Listed are 7 crystals of space group P4/nmm with their formation energy and volume per atom, as calculated with revTPSS in VASP. Mean atomic masses are taken from the formulas, not from the calculations.

```
crystal  mean atomic mass (u)  formation energy (eV/atom)  volume per atom (Å³)
SrCaO2                  39.92                     −2.8598                 15.77
NaMgSb                  56.35                     −0.5504                 27.43
NaMgBi                  85.42                     −0.4151                 29.00
NaSnSb                  87.82                     −0.1591                 32.60
KMgBi                   90.79                     −0.4905                 34.07
RbMgBi                 106.25                     −0.4847                 36.36
CsMgBi                 122.06                     −0.5021                 38.88
```

The volume per atom ranges from 15.77 Å³ for SrCaO2 to 38.88 Å³ for CsMgBi. The order of the crystals by volume per atom is identical to their order by mean atomic mass. Down the group, the volume per atom grows steadily: NaMgBi 29.00 Å³, KMgBi 34.07 Å³, RbMgBi 36.36 Å³, CsMgBi 38.88 Å³.